## Calculated lattice parameter a, Debye temperature, elastic constant C44 and elastic constant C12 of crystals with the rock-salt structure

Using UPET with PET-OMat-S, the lattice parameter a, Debye temperature, elastic constant C44 and elastic constant C12 were calculated for 12 crystals with the rock-salt structure, and the results are collected below.

| crystal | a (Å) | elastic Debye temperature (K) | C44 (GPa) | C12 (GPa) |
|---|---|---|---|---|
| GaAs | 5.388 | 218.5 | 7 | 20.8 |
| LaBi | 6.662 | 169.8 | 13 | 14.1 |
| YBi | 6.340 | 192.4 | 16 | 16.9 |
| ScBi | 6.040 | 202.9 | 16 | 23.2 |
| ZrAs | 5.470 | 312.2 | 20 | 44.8 |
| ScSb | 5.893 | 272.9 | 20 | 23.4 |
| ScAs | 5.491 | 389.3 | 37 | 30.8 |
| ScP | 5.321 | 522.1 | 46 | 33.1 |
| HoN | 4.875 | 473.4 | 125 | 74.2 |
| TmN | 4.812 | 481.5 | 134 | 76.7 |
| TiC | 4.337 | 873.6 | 149 | 120.5 |
| ScN | 4.518 | 869.1 | 163 | 104.8 |

The elastic constant C12 ranges from 14.1 GPa for LaBi to 120.5 GPa for TiC. In general, the Debye temperature is higher where the elastic constant C12 is higher, although the trend is not strict. The tendency does not hold for HoN compared with ScP. Although the elastic constant C12 of HoN is higher, 74.2 GPa as opposed to 33.1 GPa, its Debye temperature of 473.4 K is lower than the 522.1 K of ScP. The elastic constant C12 decreases monotonically along the series ScBi 23.2 GPa, YBi 16.9 GPa, LaBi 14.1 GPa, in which only one element changes down its group. The 3 crystals that contain nitrogen have a mean elastic constant C12 of 85.2 GPa, compared with 36.4 GPa for the rest.